Band gaps of crystals that contain gallium

The table below lists the band gaps of 8 crystals that contain gallium, which I calculated with AM05 in VASP. The structures were not relaxed in these runs, as that had already been done with PBEsol. The mean atomic mass did not need a calculation and simply followed from the chemical formula.

\begin{tabular}{lrrr}
\hline
crystal & structure & band gap (eV) & mean atomic mass (u) \\
\hline
ScGaN2 & P3m1 & 2.2 & 35.7 \\
Rb4VGaF12 & P-3m1 & 1.2 & 38.4 \\
Rb4TaGaF12 & P-3m1 & 4.2 & 45.6 \\
GaAgO2 & R-3m & 0.7 & 52.4 \\
Ga3AlAs4 & Cc & 0.7 & 67.0 \\
ZrGa2Fe2 & I4/mmm & 0.0 & 68.5 \\
Ga6Se7 & P2\_1/m & 0.0 & 74.7 \\
GaIn2SbAs2 & Imm2 & 0.0 & 95.2 \\
\hline
\end{tabular}

The band gap and the mean atomic mass tended to move in opposite directions: where the band gap was larger, the mean atomic mass was mostly lower. One exception was Rb4TaGaF12: its band gap was larger than that of ScGaN2 (4.2 eV against 2.2 eV), yet its mean atomic mass was higher (45.6 u against 35.7 u).